Below are LDA results for 8 sheets that contain tin. The calculations were run in CP2K and give the mean nearest-neighbour distance, electron affinity, layer spacing and energy above the bulk of each crystal.

```
crystal        form  mean nearest-neighbour distance (Å)  electron affinity (eV)  layer spacing (Å)  energy above the bulk (J/m²)
SnF4       4 layers                               1.9303                   7.924             3.7278                          0.52
SnO        2 layers                               2.2073                   3.948             4.6917                          0.49
SnPbO2     4 layers                               2.2331                   3.235             4.7669                          0.34
ZrTiSn2S8  2 layers                               2.4388                   6.023             5.6188                          0.24
GeSnSe2S2  2 layers                               2.4955                   5.733             5.8473                          0.19
SnS2       4 layers                               2.5552                   5.436             5.6076                          0.22
GeSn3Se8   2 layers                               2.6201                   5.703             5.7950                          0.24
SnSe2      2 layers                               2.6935                   5.446             5.8568                          0.21
```

There is an inverse tendency between energy above the bulk and layer spacing. Crystals with a higher energy above the bulk mostly show a smaller layer spacing. Compare GeSn3Se8 with SnS2. The energy above the bulk is 0.24 J/m² for GeSn3Se8 and 0.22 J/m² for SnS2. The layer spacing, however, is 5.7950 Å for GeSn3Se8 and 5.6076 Å for SnS2, so that of GeSn3Se8 is larger. Averaged over the 3 crystals that contain selenium, the energy above the bulk is 0.21 J/m². Averaged over the rest, it is 0.36 J/m². The energy above the bulk of SnF4 is the highest in this set, at 0.52 J/m². At the other end, GeSnSe2S2 has an energy above the bulk of 0.19 J/m².